A table of 8 films with (110) faces is given below, with the surface energy, density of states near the Fermi level, work function and mean nearest-neighbour distance of each. These quantities were computed with PBE, and the unnamed code was used for the calculations.

| crystal | crystal structure | film | surface energy (J/m²) | DOS within 0.2 eV of the Fermi level (states/eV per atom) | work function (eV) | mean nearest-neighbour distance (Å) |
|---|---|---|---|---|---|---|
| ZrTi3VN5(110) | I4mm | 4.3 Å | 1.18 | 0.6 | 2.71 | 2.065 |
| HfTi3(110) | P4/mmm | 10.6 Å | 1.54 | 1.9 | 3.99 | 2.814 |
| LiAl(110) | Fd-3m | 11.2 Å | 0.74 | 0.2 | 4.04 | 2.722 |
| TiTaO4(110) | I4_1md | 4.8 Å | 0.94 | 0.5 | 4.13 | 1.895 |
| Mn2CoSi(110) | F-43m | 4.0 Å | 2.29 | 0.8 | 4.25 | 2.410 |
| FeNi(110) | P4/mmm | 5.2 Å | 2.37 | 1.0 | 4.64 | 2.482 |
| AlRu(110) | CsCl type | 8.5 Å | 2.22 | 0.9 | 4.68 | 2.588 |
| Zn2NiPd(110) | Pmmm | 6.5 Å | 1.26 | 0.4 | 4.69 | 2.520 |

No clear relation between density of states near the Fermi level and mean nearest-neighbour distance can be seen in this table. For HfTi3(110), the mean nearest-neighbour distance is largest in the table, at 2.814 Å. For TiTaO4(110), it is smallest, at 1.895 Å.